## Results for elemental crystals: volume per atom, bulk modulus and elastic constant C33

For each of 6 elemental crystals, the volume per atom, bulk modulus and elastic constant C33 were calculated with CHGNet 0.3.0 using the chgnet package and are given in the table below.

| crystal | structure | volume per atom (Å³) | bulk modulus (GPa) | C33 (GPa) |
|---|---|---|---|---|
| Ru | hcp | 13.96 | 296.6 | 404.80 |
| Co | hcp | 10.90 | 101.0 | 173.07 |
| Zr | P6/mmm | 23.17 | 96.2 | 121.48 |
| Ti | hcp | 17.44 | 81.8 | 87.84 |
| Si | I4/mmm | 21.54 | 64.5 | 125.47 |
| Al | hcp | 16.62 | 55.7 | 63.68 |

Sorting by elastic constant C33 shows a tendency: a higher elastic constant C33 is usually paired with a higher bulk modulus. The tendency does not hold for Si and Zr. Although Si has the higher elastic constant C33, 125.47 GPa against 121.48 GPa, its bulk modulus of 64.5 GPa is lower than the 96.2 GPa of Zr. Of all entries, Ru has the highest bulk modulus (296.6 GPa). The lowest belongs to Al (55.7 GPa).